### Table of Fermi velocities for crystals of two elements

We calculated the Fermi velocities of 6 crystals of two elements with r2SCAN, using Quantum ESPRESSO, and collected the results in the table below. For the structures, we relied on a prior relaxation with PBE+D3(BJ). The mean atomic mass is not a calculated result. It follows directly from the formula.

| crystal | mean atomic mass (u) | mean Fermi velocity (×10⁵ m/s) |
|---|---|---|
| TaS2 (R3m) | 82 | 2.8 |
| RuS2 (CdI2 type) | 55 | 2.7 |
| MoS2 (R-3m) | 53 | 4.3 |
| MoS2 (CdI2 type) | 53 | 4.1 |
| NbS2 (CdI2 type) | 52 | 5.0 |
| CuCl2 (P4/mmm) | 45 | 4.5 |

Of all the crystals listed, NbS2 has the highest Fermi velocity at 5.0 ×10⁵ m/s, while RuS2 has the lowest at 2.7 ×10⁵ m/s. The Fermi velocity and the mean atomic mass mostly move in opposite directions here. A crystal with a higher Fermi velocity usually has a lower mean atomic mass. One exception is TaS2 compared with RuS2: TaS2 has the higher Fermi velocity of the two (2.8 ×10⁵ m/s against 2.7 ×10⁵ m/s), yet its mean atomic mass is higher (82 u against 55 u).